# Distance to the site's neighbours and change in volume per atom across point defects in crystals that contain sulfur, calculated values

Below are the distance to the site's neighbours and change in volume per atom for 8 point defects in crystals that contain sulfur. All values come from PBE+D3(BJ) calculations that I ran in GPAW 26.7.0.

```
crystal     crystal structure                      defect  mean distance to neighbours (Å)  change in volume (%)
HfSnS4                   C2/m                      25% Al                           2.4560                  -3.7
SnSeS                    P3m1  Nb-doped, cell of 24 atoms                           2.5086                  -0.9
Pt4Te4Se3S               P3m1                      25% As                           2.5410                  -3.0
NbVW2S8                  Pmm2                    6.25% As                           2.6255                   0.0
In4Te2SeS                P3m1  Br-doped, cell of 32 atoms                           2.8653                   0.8
GaIn3Se2S2                R3m  Bi-doped, cell of 32 atoms                           2.9137                   1.6
HfNbS4                  P-3m1                      25% Bi                           3.0289                   8.7
YBi2SbS6                   Cm                    8.33% Br                           3.0832                   2.8
```

Crystals with a larger distance to the site's neighbours tend to have a larger change in volume per atom as well, though not in every case. Not every crystal fits. Compared with Nb-doped SnSeS, Pt4Te4Se3S with 25% As has a larger distance to the site's neighbours (2.5410 Å versus 2.5086 Å) but a smaller change in volume per atom (-3.0 % versus -0.9 %). No crystal in the table exceeds YBi2SbS6 with 8.33% Br in distance to the site's neighbours (3.0832 Å), and none falls below HfSnS4 with 25% Al (2.4560 Å).